### Band gap and Young's modulus across a set of crystals that contain zinc

The table gives calculated values of the band gap and Young's modulus for 9 crystals that contain zinc. The calculations were done in SIESTA 5.4.2 with optB88-vdW. The mean atomic mass is included for comparison. It is found from the formula rather than from the calculations.

```
crystal     structure  band gap (eV)  mean atomic mass (u)  Young's modulus (GPa)
ZnNi        CsCl type          0.000                 62.04                 116.46
Zn3CdO4         Pm-3m          0.000                 46.57                 177.95
Zn6Te2Se3S       P3m1          0.376                 76.37                  61.94
Zn4TeSe3          R3m          0.439                 78.25                  57.89
ZnBeTeSe         P3m1          1.505                 70.24                  78.95
Mg3ZnO4         Pm-3m          2.326                 25.29                 266.03
Mg3ZnO4        P4/mmm          2.685                 25.29                 267.26
ZnBeS2           P3m1          3.218                 34.63                  98.08
RbZnCl3      P6_3/mmc          4.157                 51.44                  19.49
```

As a rough trend, the mean atomic mass is lower for crystals whose Young's modulus is higher. Zn6Te2Se3S departs from this tendency: its Young's modulus is higher than that of RbZnCl3 (61.94 GPa against 19.49 GPa), yet its mean atomic mass is higher (76.37 u against 51.44 u). Looking at the Young's modulus, the two ends of the range are Mg3ZnO4 (P4/mmm) with 267.26 GPa and RbZnCl3 with 19.49 GPa.